For 8 films that contain oxygen I computed the ionisation energy, electron affinity and band gap with HSE06@PBE. The calculations were carried out in GPAW, and the table summarizes the results. For the geometries, I used structures relaxed beforehand with a different method, PBEsol.

\begin{tabular}{lrrrrr}
\hline
crystal & crystal structure & film & ionisation energy (eV) & electron affinity (eV) & band gap (eV) \\
\hline
SnO2(110) & rutile & 16.8 Å & 8.72 & 6.50 & 2.217 \\
GeO2(001) & rutile & 11.6 Å & 8.32 & 5.90 & 2.428 \\
Y2O3(0001) & P-3m1 & 11.6 Å & 7.58 & 1.66 & 5.914 \\
MgO(10-10) & P6\_3/mmc & 15.1 Å & 6.53 & 1.85 & 4.684 \\
Bi2O3(010) & P2\_1/c & 8.1 Å & 5.90 & 2.43 & 3.466 \\
ZrO2(100) & Pca2\_1 & 7.9 Å & 8.54 & 3.04 & 5.497 \\
TaAlO4(010) & Pbcn & 11.3 Å & 8.33 & 2.99 & 5.345 \\
GeSnO4(010) & P2\_1/c & 7.4 Å & 8.71 & 6.20 & 2.508 \\
\hline
\end{tabular}

The band gap ranges from 2.217 eV for SnO2(110) to 5.914 eV for Y2O3(0001). Crystals with a larger band gap tend to have a smaller electron affinity, although the trend is not strict. This does not hold for ZrO2(100) and MgO(10-10). Although ZrO2(100) has the larger band gap (5.497 eV against 4.684 eV), its electron affinity (3.04 eV) is larger than that of MgO(10-10) (1.85 eV).